This table covers 10 crystals with the zinc-blende structure. Their densities were calculated in VASP 6.6.1 at the PBE level. The mean atomic mass column is taken from the formulas rather than computed.

| crystal | mean atomic mass (u) | density (g/cm³) |
|---|---|---|
| CaSe | 59.5 | 2.8 |
| LaH | 70.0 | 5.4 |
| GeSe | 75.8 | 3.9 |
| GdO | 86.6 | 7.3 |
| EuS | 92.0 | 4.5 |
| HfB | 94.7 | 8.7 |
| IrO | 104.1 | 12.7 |
| PbC | 109.6 | 9.5 |
| FePb | 131.5 | 7.4 |
| PtAs | 135.0 | 10.1 |

The highest density in the table belongs to IrO (12.7 g/cm³), the lowest to CaSe (2.8 g/cm³). As the density rises, the mean atomic mass mostly rises too, though not in every case.

Despite a density of 12.7 g/cm³, higher than the 7.4 g/cm³ of FePb, IrO has a mean atomic mass of 104.1 u, which is lower than the 131.5 u of FePb. Although the atoms of FePb are heavier than those of IrO, FePb is less dense, because each atom occupies more volume: 29.39 Å³ against 13.64 Å³. Compare GdO and FePb. Their densities are close, 7.3 g/cm³ and 7.4 g/cm³, yet their mean atomic masses are 86.6 u and 131.5 u.